Density of states near the Fermi level and mean nearest-neighbour distance of films that contain germanium

The table below lists the density of states near the Fermi level and mean nearest-neighbour distance of 7 films that contain germanium, calculated with PBE+D3 in CP2K.

| crystal | crystal structure | film | DOS within 0.2 eV of the Fermi level (states/eV per atom) | mean nearest-neighbour distance (Å) |
|---|---|---|---|---|
| Si2GeSnC2(11-20) | P3m1 | 5.3 Å | 0.3 | 1.98 |
| Si2Ge3C(100) | Imm2 | 7.2 Å | 0.2 | 2.17 |
| Ge5Pb(001) | C2/m | 9.8 Å | 0.3 | 2.56 |
| Sr5Zn2Si5Ge3(11-20) | – | 11 Å, Zn at the surface | 0.4 | 2.70 |
| Sr5Si5Ge3Pb2(11-20) | – | 11 Å, Pb at the surface | 0.4 | 2.73 |
| Sr5Si5Ge3Sn2(11-20) | – | 11 Å, Sn at the surface | 0.4 | 2.73 |
| Ge2SnPb(11-20) | P3m1 | 6.7 Å | 0.4 | 2.76 |

Si2GeSnC2(11-20) and Ge2SnPb(11-20) mark the lower and upper limits of the mean nearest-neighbour distance, with 1.98 Å and 2.76 Å respectively. Sorting the table by density of states near the Fermi level shows the mean nearest-neighbour distance mostly increasing along with it. Si2GeSnC2(11-20) goes against the trend when set beside Si2Ge3C(100). Its density of states near the Fermi level is higher, 0.3 states/eV per atom against 0.2 states/eV per atom, while its mean nearest-neighbour distance is smaller, 1.98 Å against 2.17 Å.